# Mean nearest-neighbour distance and minimum direct gap of crystals that contain barium: calculated values

For 14 crystals that contain barium, the mean nearest-neighbour distance and minimum direct gap were calculated with RPBE, using VASP 6.6.1. The results are collected in the following table.

```
crystal                    mean nearest-neighbour distance (Å)  minimum direct gap (eV)
BaSrHf2O6 (Pmm2)                                         2.265                      4.0
BaTiO3 (cubic perovskite)                                2.196                      1.9
Ba2TaAlO6 (Fm-3m)                                        2.192                      3.5
BaSrHf2O6 (P4/mmm)                                       2.264                      4.0
BaSrTi2O6 (Fm-3m)                                        2.177                      1.7
Ba2YNbO6 (Fm-3m)                                         2.262                      2.9
BaZrO3 (cubic perovskite)                                2.311                      3.4
BaPbTeSe (R3m)                                           3.303                      1.7
BaTiAl2O6 (I-42m)                                        1.983                      1.8
BaMg2Sb2 (P-3m1)                                         3.072                      1.4
BaHCl (P4/nmm)                                           2.924                      3.8
BaSrZr2O6 (Pmm2)                                         2.255                      3.5
BaMg2As2 (P-3m1)                                         2.875                      1.3
BaMg2P2 (P-3m1)                                          2.788                      1.9
```

The mean nearest-neighbour distance ranged from 1.983 Å for BaTiAl2O6 to 3.303 Å for BaPbTeSe. The values of the minimum direct gap were scattered without a clear pattern when set against the mean nearest-neighbour distance.

The series BaMg2P2 2.788 Å, BaMg2As2 2.875 Å, BaMg2Sb2 3.072 Å showed a steady rise of the mean nearest-neighbour distance as one element was replaced by the next one down its group. Although BaSrHf2O6 (P4/mmm) and Ba2YNbO6 hardly differed in mean nearest-neighbour distance (2.264 Å against 2.262 Å), they differed clearly in minimum direct gap, which was 4.0 eV for BaSrHf2O6 (P4/mmm) and 2.9 eV for Ba2YNbO6.